Below are formation energy, density and mean nearest-neighbour distance for 9 crystals of space group Pmm2. They come from calculations with PBE, carried out in VASP 6.6.1.

```json
[
  {"crystal": "Co2Ni2PdPt3", "formation energy (eV/atom)": -0.0385, "density (g/cm³)": 14.34, "mean nearest-neighbour distance (Å)": 2.606},
  {"crystal": "PtRu11", "formation energy (eV/atom)": 0.0039, "density (g/cm³)": 13.01, "mean nearest-neighbour distance (Å)": 2.644},
  {"crystal": "Y2Zn4CoPb4", "formation energy (eV/atom)": -0.1419, "density (g/cm³)": 8.94, "mean nearest-neighbour distance (Å)": 2.890},
  {"crystal": "KYPt2Sb2", "formation energy (eV/atom)": -0.6625, "density (g/cm³)": 8.62, "mean nearest-neighbour distance (Å)": 2.820},
  {"crystal": "In4Ni6AgPd", "formation energy (eV/atom)": -0.0232, "density (g/cm³)": 8.36, "mean nearest-neighbour distance (Å)": 2.569},
  {"crystal": "CdCuSeS", "formation energy (eV/atom)": -0.3195, "density (g/cm³)": 5.11, "mean nearest-neighbour distance (Å)": 2.390},
  {"crystal": "LiAgGeO3", "formation energy (eV/atom)": -1.3166, "density (g/cm³)": 4.65, "mean nearest-neighbour distance (Å)": 1.870},
  {"crystal": "MgCdPCl", "formation energy (eV/atom)": -0.7352, "density (g/cm³)": 3.10, "mean nearest-neighbour distance (Å)": 2.496},
  {"crystal": "Na3LiC4", "formation energy (eV/atom)": 0.1374, "density (g/cm³)": 1.54, "mean nearest-neighbour distance (Å)": 1.885}
]
```

The formation energy is highest for Na3LiC4, with 0.1374 eV/atom, and lowest for LiAgGeO3, with -1.3166 eV/atom. Formation energy and density do not appear to be connected in any clear way here.